# Band gap and interlayer binding energy of sheets that contain iodine

This table holds 6 sheets that contain iodine. The band gap and interlayer binding energy shown for each were calculated with PBE+D3(BJ) in Quantum ESPRESSO.

\begin{tabular}{lrrr}
\hline
crystal & form & band gap (eV) & binding energy of the two layers (J/m²) \\
\hline
Al2GeI2 & turned 180°, I over Al & 0.000 & 0.27 \\
Zn2PI & turned 180°, I over P & 0.750 & 0.23 \\
CuI & parallel, I over I & 1.821 & 0.23 \\
CdI2 & parallel, I over a deeper I & 2.337 & 0.22 \\
MgI2 & turned 180°, I over I & 3.517 & 0.14 \\
PbI2 & parallel, I over I & 2.462 & 0.12 \\
\hline
\end{tabular}

In most cases, the crystals whose band gap is larger are those whose interlayer binding energy is lower. Among the exceptions I count MgI2 and PbI2. Here the crystal with the larger band gap, MgI2 (3.517 eV against 2.462 eV), has the higher interlayer binding energy (0.14 J/m² against 0.12 J/m²). Of all entries, MgI2 has the largest band gap, at 3.517 eV, and Al2GeI2 the smallest, at 0.000 eV.